### Density and volume per atom of crystals that contain tantalum: calculated values

For 10 crystals that contain tantalum I computed the density and volume per atom with PET-OMat-S in UPET. The table gives the results.

```json
[
  {"crystal": "TaVC2", "structure": "Imm2", "density (g/cm³)": 10.14, "volume per atom (Å³)": 10.474},
  {"crystal": "Ta2VC3", "structure": "C2/m", "density (g/cm³)": 11.73, "volume per atom (Å³)": 10.593},
  {"crystal": "TaNb5N6", "structure": "Pmm2", "density (g/cm³)": 9.11, "volume per atom (Å³)": 11.085},
  {"crystal": "TaNbCN", "structure": "R3m", "density (g/cm³)": 11.09, "volume per atom (Å³)": 11.230},
  {"crystal": "TaNbC2", "structure": "Pmm2", "density (g/cm³)": 10.59, "volume per atom (Å³)": 11.677},
  {"crystal": "TaO2", "structure": "rutile", "density (g/cm³)": 9.86, "volume per atom (Å³)": 11.951},
  {"crystal": "Hf3Ta3BC5", "structure": "Cm", "density (g/cm³)": 13.26, "volume per atom (Å³)": 11.989},
  {"crystal": "TaMoO4", "structure": "Cmmm", "density (g/cm³)": 7.59, "volume per atom (Å³)": 12.433},
  {"crystal": "TaC", "structure": "R3m", "density (g/cm³)": 11.23, "volume per atom (Å³)": 14.270},
  {"crystal": "ScTaGe2S6", "structure": "Fm-3m", "density (g/cm³)": 4.09, "volume per atom (Å³)": 22.887}
]
```

The highest density I found is that of Hf3Ta3BC5 (13.26 g/cm³). The lowest density is that of ScTaGe2S6 (4.09 g/cm³). There is no clear pattern connecting the volume per atom with the density in these data. To get the density in g/cm³, I take the mean atomic mass in u, divide it by the volume per atom in Å³, and multiply by 1.6605. Averaged over the 6 crystals that contain carbon, the density is 11.34 g/cm³, against 7.66 g/cm³ for the rest.